This table holds calculated Fermi velocity and mean nearest-neighbour distance for 15 crystals that contain sulfur, obtained with r2SCAN+rVV10 in VASP 6.6.1.

| crystal | structure | mean Fermi velocity (×10⁵ m/s) | mean nearest-neighbour distance (Å) |
|---|---|---|---|
| HgS | rock salt | 5.336 | 2.75 |
| HS | zinc blende | 6.873 | 1.90 |
| HS | rock salt | 9.076 | 2.12 |
| ScS | rock salt | 7.588 | 2.60 |
| HS | wurtzite | 6.448 | 1.35 |
| TaTeS | R3m | 2.184 | 2.58 |
| ZrS | rock salt | 7.998 | 2.61 |
| GaS | rock salt | 8.920 | 2.60 |
| TiS | WC type | 2.534 | 2.47 |
| TaInS2 | P-6m2 | 5.349 | 2.55 |
| BS | NiAs type | 11.134 | 2.22 |
| PdS2 | CdI2 type | 3.747 | 2.39 |
| NbS2 | R-3m | 4.504 | 2.48 |
| WS2 | CdI2 type | 4.566 | 2.42 |
| AuS2 | Fmmm | 3.210 | 2.33 |

BS had the highest Fermi velocity, 11.134 ×10⁵ m/s, and TaTeS the lowest, 2.184 ×10⁵ m/s. The Fermi velocity and the mean nearest-neighbour distance did not appear to be related in any clear way here.